Calculated electron affinity and mean nearest-neighbour distance of films that contain selenium

We calculated the electron affinity and mean nearest-neighbour distance of 7 films that contain selenium with WC, using SIESTA, and the results are listed below.

\begin{tabular}{lrrrr}
\hline
crystal & crystal structure & film & electron affinity (eV) & mean nearest-neighbour distance (Å) \\
\hline
Ba2PbSe3(001) & – & 9 Å, Ba at the surface & 2.369 & 3.085 \\
Mg2Zn2SeS3(11-20) & P3m1 & 3.9 Å & 3.096 & 2.345 \\
ZnCdTeSe(11-20) & R3m & 4.4 Å & 3.229 & 2.507 \\
La3B3Se2O7(010) & – & 8 Å, Se at the surface & 3.314 & 1.661 \\
GaCuSe2(110) & I-42d & 7.9 Å & 3.947 & 2.390 \\
TlCuSe2(110) & I-42d & 4.1 Å & 4.718 & 2.432 \\
Ga2Se3(0001) & R-3c & 8.8 Å & 5.474 & 2.580 \\
\hline
\end{tabular}

Sorting by electron affinity does not bring any clear order into mean nearest-neighbour distance for this set. The largest mean nearest-neighbour distance in the table belongs to Ba2PbSe3(001) (3.085 Å). The smallest mean nearest-neighbour distance belongs to La3B3Se2O7(010) (1.661 Å).